**Mean nearest-neighbour distance and density in crystals that contain nickel, computed values**

Below are 9 crystals that contain nickel. We calculated their mean nearest-neighbour distance and density with PET-MAD-S 1.6, using UPET 0.3.1. The mean atomic mass is not a calculated result. It follows from the formula.

```
crystal,mean nearest-neighbour distance (Å),density (g/cm³),mean atomic mass (u)
NiPdPt2Si4 (Pm),2.376,9.718,83
NiPtGe2 (Pmc2_1),2.399,11.152,100
GaNiPdAs (Pmn2_1),2.400,8.660,77
CoNiRuGe6 (P3m1),2.427,7.817,73
SrNiS3 (P6_3/mmc),2.451,4.051,48
TiGaNi (P-62m),2.486,7.158,59
NiSnSe (P2_13),2.486,7.653,85
Ti2Ni (antifluorite),2.512,5.251,51
Al6NiCu2Ru3 (Cmmm),2.541,6.974,54
```

Of all crystals in the table, Al6NiCu2Ru3 has the largest mean nearest-neighbour distance (2.541 Å). NiPdPt2Si4 has the smallest mean nearest-neighbour distance (2.376 Å). Compare the density and mean nearest-neighbour distance columns. Mostly, where the density is higher, the mean nearest-neighbour distance is smaller. Not all crystals follow it. Al6NiCu2Ru3 has a higher density than SrNiS3, 6.974 g/cm³ versus 4.051 g/cm³. Its mean nearest-neighbour distance, however, is larger: 2.541 Å versus 2.451 Å.